# Values of band gap on the k-point mesh and formation energy for crystals of space group Cmmm that contain oxygen

The table lists the band gap on the k-point mesh and formation energy of 10 crystals of space group Cmmm that contain oxygen, calculated with PBE+U in VASP 6.6.1. Gaps under 0.1 eV are given as zero.

| crystal | gap on the k-point mesh (eV) | formation energy (eV/atom) |
|---|---|---|
| Sr4NiIrO8 | 0.31 | −2.390 |
| Sr2Lu2Mn4O11 | 0.12 | −2.750 |
| Sr2CaMn4O8 | 0.00 | −2.436 |
| V3ZnO6 | 0.00 | −2.137 |
| Ba4TaMnO8 | 1.38 | −3.098 |
| NaGd4MnO8 | 1.59 | −3.084 |
| Ba3Sr2Cr5O15 | 0.00 | −2.534 |
| Sr2CoBi2O6 | 0.00 | −2.020 |
| Ba2Lu2Mn4O11 | 0.15 | −2.754 |
| Sr4NiMoO8 | 1.68 | −2.674 |

Of the crystals listed, Sr2CoBi2O6 has the highest formation energy (−2.020 eV/atom) and Ba4TaMnO8 the lowest (−3.098 eV/atom). The table shows a broad inverse relation between band gap on the k-point mesh and formation energy: a larger band gap on the k-point mesh usually accompanies a lower formation energy.

The trend does not hold for Sr4NiIrO8 relative to Sr2Lu2Mn4O11: band gap on the k-point mesh 0.31 eV against 0.12 eV, formation energy −2.390 eV/atom against −2.750 eV/atom. The crystal with the larger band gap on the k-point mesh thus has the higher formation energy. Averaged over the 5 crystals that contain manganese, the formation energy is −2.824 eV/atom. The average over the others is −2.351 eV/atom.